### Density and mean nearest-neighbour distance of crystals that contain copper

The table lists density and mean nearest-neighbour distance for 14 crystals that contain copper. All values were calculated with optB88-vdW in VASP.

```json
[
  {"crystal": "CuAu3", "structure": "Cu3Au type", "density (g/cm³)": 16.38, "mean nearest-neighbour distance (Å)": 2.8623},
  {"crystal": "CuAuSn8", "structure": "C222", "density (g/cm³)": 7.87, "mean nearest-neighbour distance (Å)": 2.8275},
  {"crystal": "NiCu2Pb", "structure": "Heusler", "density (g/cm³)": 10.76, "mean nearest-neighbour distance (Å)": 2.7002},
  {"crystal": "In3Ni2Cu", "structure": "Cmmm", "density (g/cm³)": 8.09, "mean nearest-neighbour distance (Å)": 2.6435},
  {"crystal": "AlGaCuAgTe4", "structure": "I-4", "density (g/cm³)": 5.45, "mean nearest-neighbour distance (Å)": 2.6347},
  {"crystal": "InCu5", "structure": "P-62m", "density (g/cm³)": 8.80, "mean nearest-neighbour distance (Å)": 2.6123},
  {"crystal": "V7Cu", "structure": "I4/mmm", "density (g/cm³)": 6.65, "mean nearest-neighbour distance (Å)": 2.5373},
  {"crystal": "NiCu", "structure": "R-3m", "density (g/cm³)": 9.02, "mean nearest-neighbour distance (Å)": 2.5090},
  {"crystal": "AlNiCu2", "structure": "Heusler", "density (g/cm³)": 7.30, "mean nearest-neighbour distance (Å)": 2.5044},
  {"crystal": "Al4CoNi2Cu", "structure": "Pmmm", "density (g/cm³)": 5.92, "mean nearest-neighbour distance (Å)": 2.4939},
  {"crystal": "Cu3GeTe", "structure": "Pmmm", "density (g/cm³)": 6.60, "mean nearest-neighbour distance (Å)": 2.4671},
  {"crystal": "HfCu2P2", "structure": "P-3m1", "density (g/cm³)": 7.86, "mean nearest-neighbour distance (Å)": 2.3903},
  {"crystal": "Cu2HgGeS4", "structure": "I-42m", "density (g/cm³)": 5.34, "mean nearest-neighbour distance (Å)": 2.3336},
  {"crystal": "AlGaCu2O4", "structure": "P-3m1", "density (g/cm³)": 5.58, "mean nearest-neighbour distance (Å)": 1.8968}
]
```

Mean nearest-neighbour distance and density tend to rise together. A larger mean nearest-neighbour distance usually comes with a higher density. AlGaCuAgTe4 and HfCu2P2 go against this. AlGaCuAgTe4 has the larger mean nearest-neighbour distance (2.6347 Å against 2.3903 Å), yet its density is lower: 5.45 g/cm³ against 7.86 g/cm³. With mean nearest-neighbour distance values of 2.8623 Å and 2.8275 Å, CuAu3 and CuAuSn8 are almost alike. In density they are not: 16.38 g/cm³ against 7.87 g/cm³.